### Calculated degree of spin polarisation near the Fermi level, density and maximum atomic spin moment of crystals of space group P4/mmm that contain oxygen

The table holds degree of spin polarisation near the Fermi level, density and maximum atomic spin moment for 9 crystals of space group P4/mmm that contain oxygen. The values come from PBE calculations run in SIESTA.

| crystal | degree of spin polarisation (%) | density (g/cm³) | max. spin moment of an atom (μB) |
|---|---|---|---|
| KVO2 | 100.0 | 3.86 | 2.3 |
| Ca2FeSbO6 | 52.7 | 4.65 | 3.6 |
| LiCoO2 | 56.3 | 4.93 | 2.1 |
| Sr2Fe2O5 | 74.9 | 5.26 | 3.5 |
| Sr2Co2O5 | 87.5 | 5.45 | 2.3 |
| Ca2TaRuO6 | 45.6 | 6.05 | 0.8 |
| Sr2IrSnO6 | 11.7 | 7.18 | 0.4 |
| ZrRuPb2O6 | 32.2 | 8.52 | 1.2 |
| TaRuPb2O6 | 55.4 | 9.95 | 0.8 |

Density ranges from 3.86 g/cm³ for KVO2 to 9.95 g/cm³ for TaRuPb2O6. Crystals with a larger maximum atomic spin moment mostly have a lower density. The tendency fails for Sr2Fe2O5 and KVO2. Although Sr2Fe2O5 has the larger maximum atomic spin moment (3.5 μB against 2.3 μB), its density is higher (5.26 g/cm³ against 3.86 g/cm³). Averaged over the 3 crystals that contain ruthenium, the density is 8.17 g/cm³. For the remaining crystals it is 5.22 g/cm³.

Caution: not every crystal here is known to be makeable, and some exist only on paper.